I ran AM05 calculations in Elk for 7 crystals of the CdI2 type, and the table gives the densities of states near the Fermi level that came out of them. For the structures themselves I relied on a prior relaxation with PBEsol. The mean atomic mass is not a result of the calculations. It follows from the formula.

```
crystal  DOS within 0.2 eV of the Fermi level (states/eV per atom)  mean atomic mass (u)
V2C                                                          0.526                    38
Nb2C                                                         0.475                    66
Li2F                                                         0.135                    11
Na2F                                                         0.156                    22
Sc2C                                                         0.889                    34
Ta2C                                                         0.232                   125
Ag2F                                                         0.123                    78
```

Of all the crystals here, Sc2C has the highest density of states near the Fermi level (0.889 states/eV per atom), while Ag2F has the lowest (0.123 states/eV per atom). There is no clear tendency linking the densities of states near the Fermi level and the mean atomic masses of these crystals. If I take the 4 crystals that contain carbon, their densities of states near the Fermi level average 0.530 states/eV per atom. For the rest of the table the average is 0.138 states/eV per atom.